Calculated volume per atom, net spin moment per atom and formation energy of crystals of three elements

We look at the volume per atom, net spin moment per atom and formation energy of 7 crystals of three elements. The numbers are calculated, not measured. The method is PBEsol, and the program is SIESTA.

```json
[
  {"crystal": "NbVO4 (Imm2)", "volume per atom (Å³)": 17.59, "net moment per atom (μB)": 0.321, "formation energy (eV/atom)": -2.51},
  {"crystal": "FeMo4Se8 (F-43m)", "volume per atom (Å³)": 19.85, "net moment per atom (μB)": 0.272, "formation energy (eV/atom)": -0.49},
  {"crystal": "Mn2CrSe3 (C2/m)", "volume per atom (Å³)": 17.99, "net moment per atom (μB)": 0.163, "formation energy (eV/atom)": -0.36},
  {"crystal": "MnZn5Te6 (P3m1)", "volume per atom (Å³)": 29.12, "net moment per atom (μB)": 0.415, "formation energy (eV/atom)": -0.20},
  {"crystal": "MnCdTe2 (R3m)", "volume per atom (Å³)": 32.43, "net moment per atom (μB)": 1.250, "formation energy (eV/atom)": -0.07},
  {"crystal": "Fe5Co4Pt (P4/mmm)", "volume per atom (Å³)": 11.53, "net moment per atom (μB)": 2.108, "formation energy (eV/atom)": -0.06},
  {"crystal": "LaMnCu2 (P4/mmm)", "volume per atom (Å³)": 17.04, "net moment per atom (μB)": 0.980, "formation energy (eV/atom)": 0.17}
]
```

LaMnCu2 has the highest formation energy here, 0.17 eV/atom. NbVO4 has the lowest, -2.51 eV/atom. The formation energy and the net spin moment per atom tend to go together. A higher formation energy mostly comes with a larger net spin moment per atom. One exception is Mn2CrSe3 against NbVO4. Mn2CrSe3 has the higher formation energy (-0.36 eV/atom against -2.51 eV/atom). Yet its net spin moment per atom is smaller: 0.163 μB against 0.321 μB. Split the table into two groups. The 4 crystals that contain manganese average -0.11 eV/atom in formation energy. The rest average -1.02 eV/atom.